Crystals of space group P-4m2: Poisson's ratio and elastic constant C33

We calculated the Poisson's ratio and elastic constant C33 of 10 crystals of space group P-4m2 with GFN1-xTB, using tblite, and collected the results in the table.

\begin{tabular}{lrr}
\hline
crystal & Poisson's ratio & C33 (GPa) \\
\hline
Ga3AlAs4 & 0.2819 & 76 \\
AlIn3P4 & 0.3344 & 89 \\
AlIn5P6 & 0.3287 & 89 \\
Al3AsP2 & 0.2853 & 100 \\
SiGe3 & 0.2838 & 108 \\
Si7Sn & 0.2950 & 122 \\
Be4Te3Se & 0.2192 & 142 \\
AlB3P4 & 0.2347 & 237 \\
B2PN & 0.1808 & 457 \\
SiGeC6 & 0.2190 & 614 \\
\hline
\end{tabular}

AlIn3P4 has the highest Poisson's ratio, 0.3344, and B2PN the lowest, 0.1808. As a rule, the higher the Poisson's ratio, the lower the elastic constant C33, though not without exceptions. Ga3AlAs4 and Si7Sn break the rule: Si7Sn has a higher Poisson's ratio (0.2950 against 0.2819) and still a higher elastic constant C33 (122 GPa against 76 GPa). With 0.2192 and 0.2190, Be4Te3Se and SiGeC6 are close in Poisson's ratio, yet their elastic constant C33 is quite different, 142 GPa and 614 GPa.